**Table of density and mean nearest-neighbour distance for crystals of space group R-3m**

We calculated the density and mean nearest-neighbour distance of 19 crystals of space group R-3m with SevenNet-l3i5, using SevenNet, and list them in the following table. The listed mean atomic mass derives from composition alone, not from the calculations.

```
crystal,density (g/cm³),mean nearest-neighbour distance (Å),mean atomic mass (u)
GaCuO2,6.04,1.9056,41
BaGeF6,4.61,1.9603,40
MgSiN2,3.87,1.9970,20
MgCoO2,4.94,2.1198,29
AlAuO2,9.50,2.1203,64
Cs2NaCoF6,4.44,2.1878,46
Y2ScGaN4,5.69,2.3032,44
Co3Sn2S2,7.19,2.3131,68
MgMn2Ni4Si,6.78,2.4244,50
LaCuSe2,4.41,2.4376,90
Al4CoRu,4.67,2.4443,45
LaOF,5.96,2.4644,58
Nb6Fe7,8.51,2.5781,73
Al3Pt2,10.08,2.6020,94
NiIr4,19.50,2.6609,166
Mg6Sb3As,3.41,2.7651,59
NaSnS2,3.77,2.7927,51
KYS2,3.03,2.8852,48
KNdTe2,4.77,3.2939,110
```

GaCuO2 sits at the bottom of the mean nearest-neighbour distance range with 1.9056 Å, and KNdTe2 at the top with 3.2939 Å. The mean atomic mass is usually higher where the mean nearest-neighbour distance is larger. Exceptions exist. One is KYS2, whose mean nearest-neighbour distance of 2.8852 Å is larger than the 2.4376 Å of LaCuSe2, while its mean atomic mass of 48 u is lower than the 90 u of LaCuSe2. Al4CoRu and AlAuO2 likewise deviate from the trend. With 2.4443 Å, the mean nearest-neighbour distance of Al4CoRu is larger than the 2.1203 Å of AlAuO2, but the mean atomic mass of Al4CoRu is lower: 45 u against 64 u.